### Density and volume per atom across crystals that contain indium, computed values

This report covers 12 crystals that contain indium. Their density and volume per atom were obtained from PET-OMAD-S calculations carried out with UPET 0.3.1. Unlike the other columns, the mean atomic mass needs no calculation. It follows from the formula.

```
crystal            mean atomic mass (u)  density (g/cm³)  volume per atom (Å³)
InSn (C2/m)                         117            7.469                25.959
GaIn3Sb4 (Cm)                       113            5.670                32.995
InCuAg2 (I-4m2)                      99            9.979                16.394
InCuPd2 (P-6m2)                      98           10.402                15.612
InSe (rock salt)                     97            6.562                24.519
InS (zinc blende)                    73            4.020                30.332
InS (Pnma)                           73            5.324                22.905
AlInAs2 (F-43m)                      73            4.752                25.476
LiInSe2 (I4/mcm)                     70            5.110                22.722
Y2InN3 (P-3m1)                       56            6.759                13.702
YAl2InN4 (Pmmm)                      39            5.784                11.259
Al2InN3 (I4/mmm)                     35            5.864                 9.948
```

The largest volume per atom belongs to GaIn3Sb4 (32.995 Å³), the smallest volume per atom to Al2InN3 (9.948 Å³). A higher mean atomic mass is usually found in the crystals with a larger volume per atom, although not in every case. An example that breaks the trend is InS (zinc blende), which has a larger volume per atom than InCuAg2 (30.332 Å³ and 16.394 Å³) but a mean atomic mass that is lower (73 u and 99 u). InSn and AlInAs2 have almost the same volume per atom, 25.959 Å³ and 25.476 Å³, but their mean atomic mass differs clearly, 117 u against 73 u.